### Computed outward shift of the neighbours, maximum shift of a host atom and defect formation energy for a set of arsenic vacancies

The following table gives 9 arsenic vacancies together with their outward shift of the neighbours, maximum shift of a host atom and defect formation energy, as obtained from r2SCAN calculations run in the unnamed code.

| crystal | crystal structure | defect | mean outward shift of neighbours (Å) | max. shift of a host atom (Å) | defect formation energy (eV) |
|---|---|---|---|---|---|
| Tl3AsSe3 | R3m | As vacancy, cell of 27 atoms | −0.722 | 2.1 | 1.8 |
| Ga4Sb2AsP | Cm | As vacancy, cell of 31 atoms | −0.659 | 2.5 | 2.7 |
| In6As5P | P3m1 | As vacancy (site 4 of 5), cell of 35 atoms | −0.318 | 0.4 | 2.9 |
| Ga3In3SbAs5 | P3m1 | As vacancy (site 2 of 5), cell of 47 atoms | −0.268 | 0.6 | 3.1 |
| Ga3InAs4 | P-43m | As vacancy, cell of 31 atoms | −0.241 | 0.9 | 3.2 |
| AlGa2InAs4 | P-4m2 | As vacancy (next to 2 Ga and 2 In), cell of 63 atoms | −0.207 | 0.6 | 2.9 |
| In2AsP | R3m | As vacancy (site 2 of 2), cell of 31 atoms | −0.196 | 0.5 | 2.8 |
| ZrAs | P6_3/mmc | As vacancy (site 2 of 2), cell of 31 atoms | 0.086 | 0.1 | 4.0 |
| BAs | zinc blende | As vacancy, cell of 53 atoms | 0.127 | 0.1 | 5.5 |

The defect formation energy is highest for the As vacancy in BAs (5.5 eV) and lowest for the As vacancy in Tl3AsSe3 (1.8 eV). As a rule, though not without exceptions, the crystals whose outward shift of the neighbours is larger also have a higher defect formation energy. One exception is worth pointing out: the As vacancy in In2AsP has a larger outward shift of the neighbours than the As vacancy in Ga3In3SbAs5 (−0.196 Å against −0.268 Å), but its defect formation energy is lower, 2.8 eV compared with 3.1 eV.

Each defect here is neutral, and its energy is counted for atoms exchanged with the pure elements.